## Calculated ionisation energy, electron affinity and band gap of films that contain strontium

Calculations with PBEsol in SIESTA give the ionisation energy, electron affinity and band gap of the 6 films that contain strontium collected in the table. The calculations use structures that had previously been relaxed with HSE06.

```
crystal         crystal structure    film  ionisation energy (eV)  electron affinity (eV)  band gap (eV)
Sr2NF(001)                  Fd-3m   7.9 Å                   1.658                     0.3           1.31
Sr3Al2O6(101)              I4/mmm   3.7 Å                   4.721                     1.9           2.86
Sr5TeSe4(001)                I4/m  12.6 Å                   4.388                     2.0           2.44
SrZn2P2(11-20)              P-3m1   6.1 Å                   3.824                     2.9           0.93
Sr2MgSb2(100)              Cmc2_1   7.1 Å                   3.367                     3.1           0.29
SrSnO3(001)                  Pnma   8.6 Å                   5.621                     4.4           1.22
```

As a rule, though not always, the crystals whose band gap is larger are those whose electron affinity is smaller. The tendency has exceptions. One is Sr3Al2O6(101), which has a larger band gap than Sr2NF(001) (2.86 eV against 1.31 eV) but an electron affinity of 1.9 eV, larger than the 0.3 eV of Sr2NF(001). Looking down the column for band gap, we find the largest value for Sr3Al2O6(101) (2.86 eV) and the smallest for Sr2MgSb2(100) (0.29 eV).